**Table of maximum shift of a host atom and defect formation energy for point defects in crystals that contain oxygen**

The table lists the maximum shift of a host atom and defect formation energy of 10 point defects in crystals that contain oxygen, calculated with MACE-MPA-0+D3(BJ) in MACE.

| crystal | crystal structure | defect | max. shift of a host atom (Å) | defect formation energy (eV) |
|---|---|---|---|---|
| MgSb2O6 | P4_2/mnm | O interstitial, cell of 37 atoms | 0.72 | 2.23 |
| GeO2 | P4_2/mnm | O vacancy, cell of 23 atoms | 0.17 | 4.81 |
| MgZnCdO3 | P3m1 | Zn vacancy, cell of 23 atoms | 0.13 | 4.40 |
| TiO2 | P4_2/mnm | O vacancy, −1.2% biaxial strain in the (001) plane, cell of 23 atoms | 0.34 | 0.14 |
| Ba2TaAlO6 | Fm-3m | Ba vacancy, cell of 39 atoms | 0.11 | 8.04 |
| CdH2O2 | P-3m1 | Cd interstitial, +1% biaxial strain in the (0001) plane, cell of 46 atoms | 2.06 | 2.28 |
| K2CaC2O6 | R-3m | K vacancy, cell of 32 atoms | 0.34 | 3.55 |
| HfTi3O8 | C222 | O interstitial, cell of 37 atoms | 0.72 | 1.15 |
| BAsO4 | I-4 | O vacancy, cell of 29 atoms | 0.46 | 2.66 |
| ZrTi2Pb3O9 | Pmm2 | Pb vacancy (site 2 of 2), cell of 29 atoms | 0.55 | 3.66 |

The defect formation energy and the maximum shift of a host atom mostly move in opposite directions across the table. The trend fails for the Cd interstitial in CdH2O2 against the O vacancy in TiO2: the Cd interstitial in CdH2O2 leads in defect formation energy (2.28 eV against 0.14 eV), but its maximum shift of a host atom is larger (2.06 Å against 0.34 Å).